**Crystals that contain silver: calculated density of states near the Fermi level, Fermi velocity and volume per atom**

The table gives the density of states near the Fermi level, Fermi velocity and volume per atom of 10 crystals that contain silver, all of which I computed at the r2SCAN+rVV10 level using VASP 6.6.1.

| crystal | structure | DOS within 0.2 eV of the Fermi level (states/eV per atom) | mean Fermi velocity (×10⁵ m/s) | volume per atom (Å³) |
|---|---|---|---|---|
| AgPt2 | I4/mmm | 1.11 | 3.5 | 15.8 |
| AgRe | CsCl type | 0.90 | 5.2 | 15.4 |
| Nb2Ag | Fmmm | 0.66 | 4.6 | 17.7 |
| AgW2 | Fmmm | 0.65 | 5.4 | 16.0 |
| Ag2Sn | antifluorite | 0.37 | 11.8 | 22.2 |
| Ag3Pd | P-6m2 | 0.33 | 9.3 | 16.4 |
| CuAgPdSn | F-43m | 0.30 | 11.2 | 16.0 |
| Ag3Sb | Pmm2 | 0.27 | 9.7 | 19.4 |
| ZnAg | Fd-3m | 0.24 | 14.8 | 15.5 |
| Zn2AgAu | Heusler | 0.23 | 14.9 | 15.3 |

I find no clear relation between the Fermi velocity and the volume per atom in this set. Of all entries, Ag2Sn has the largest volume per atom (22.2 Å³) and Zn2AgAu the smallest (15.3 Å³).